Here we have 16 crystals of space group I4/mmm, and for each of them the elastic constant C12 and band gap as calculated with PBE. The calculations were run in Quantum ESPRESSO 7.5.

```json
[
  {"crystal": "TiH2", "C12 (GPa)": 106.40, "band gap (eV)": 0.0},
  {"crystal": "Ca", "C12 (GPa)": 20.52, "band gap (eV)": 0.0},
  {"crystal": "SrSi2", "C12 (GPa)": 17.03, "band gap (eV)": 0.0},
  {"crystal": "AgAuSn", "C12 (GPa)": 80.81, "band gap (eV)": 0.0},
  {"crystal": "TiMo2", "C12 (GPa)": 98.73, "band gap (eV)": 0.0},
  {"crystal": "Sc4InN5", "C12 (GPa)": 68.92, "band gap (eV)": 0.3},
  {"crystal": "Sc2AlN3", "C12 (GPa)": 53.29, "band gap (eV)": 0.3},
  {"crystal": "Sc2GaN3", "C12 (GPa)": 53.61, "band gap (eV)": 0.5},
  {"crystal": "Sc2InN3", "C12 (GPa)": 68.64, "band gap (eV)": 0.6},
  {"crystal": "Sr4Sb2O", "C12 (GPa)": 19.96, "band gap (eV)": 1.0},
  {"crystal": "Sc2SeO2", "C12 (GPa)": 61.29, "band gap (eV)": 1.2},
  {"crystal": "SrC2", "C12 (GPa)": 26.31, "band gap (eV)": 1.7},
  {"crystal": "Cs2CdCl4", "C12 (GPa)": 7.05, "band gap (eV)": 3.1},
  {"crystal": "Cs2CdCl2F2", "C12 (GPa)": 5.62, "band gap (eV)": 3.4},
  {"crystal": "Cs2CdF4", "C12 (GPa)": 16.82, "band gap (eV)": 4.0},
  {"crystal": "Na4BrCl3", "C12 (GPa)": 11.17, "band gap (eV)": 4.7}
]
```

The elastic constant C12 spans from 5.62 GPa for Cs2CdCl2F2 up to 106.40 GPa for TiH2. As a rule, though not a strict one, the crystals with a higher elastic constant C12 are those with a smaller band gap. Sc2InN3 does not fit this tendency: its elastic constant C12 is higher than that of SrSi2 (68.64 GPa against 17.03 GPa), yet its band gap is larger (0.6 eV against 0.0 eV). Likewise, when we compare Sc2SeO2 with Ca, Sc2SeO2 has the higher elastic constant C12 of the two, at 61.29 GPa versus 20.52 GPa, whereas its band gap, 1.2 eV, is larger than that of Ca, which is 0.0 eV. A close match in elastic constant C12 does not guarantee one in band gap. SrSi2 and Cs2CdF4, at 17.03 GPa and 16.82 GPa, have band gaps of 0.0 eV and 4.0 eV. As a rule, band gaps from PBE fall below the measured ones.